## Minimum direct gap, density and volume per atom in crystals of space group P3m1

Using GPAW 26.7.0 and the PBEsol method, we computed the minimum direct gap, density and volume per atom for 13 crystals of space group P3m1, and the table gathers them in one place.

| crystal | minimum direct gap (eV) | density (g/cm³) | volume per atom (Å³) |
|---|---|---|---|
| Li2ICl | 3.85 | 2.81 | 26.019 |
| RbNaCO3 | 2.97 | 2.96 | 15.767 |
| Al6As5P | 1.94 | 3.48 | 22.539 |
| CaZnO2 | 1.61 | 3.94 | 14.469 |
| Na3LiS4 | 1.14 | 2.08 | 20.341 |
| MgPb3Te2Se2 | 1.03 | 5.85 | 37.547 |
| MgCd3SeS3 | 1.00 | 4.47 | 24.936 |
| Pb4TeSe2S | 0.90 | 6.63 | 35.913 |
| Zr2HfSiC4 | 0.89 | 6.23 | 14.552 |
| Mg2Zn4Te3S3 | 0.65 | 4.42 | 24.679 |
| BaTiSe3 | 0.61 | 5.34 | 26.228 |
| CaZnHgTe3 | 0.48 | 5.52 | 34.507 |
| Cd4Pb2Te3Se3 | 0.42 | 6.02 | 34.099 |

Of all the crystals in the table, Li2ICl has the largest minimum direct gap, at 3.85 eV, and Cd4Pb2Te3Se3 has the smallest, at 0.42 eV. Crystals with a higher density tend to have a smaller minimum direct gap.

Compare MgPb3Te2Se2 and Mg2Zn4Te3S3: the density is higher for MgPb3Te2Se2 (5.85 g/cm³, against 4.42 g/cm³), while the minimum direct gap is larger (1.03 eV, against 0.65 eV). If we separate the 5 crystals that contain tellurium from the rest, the mean minimum direct gap comes to 0.70 eV for that group and 1.75 eV for the others.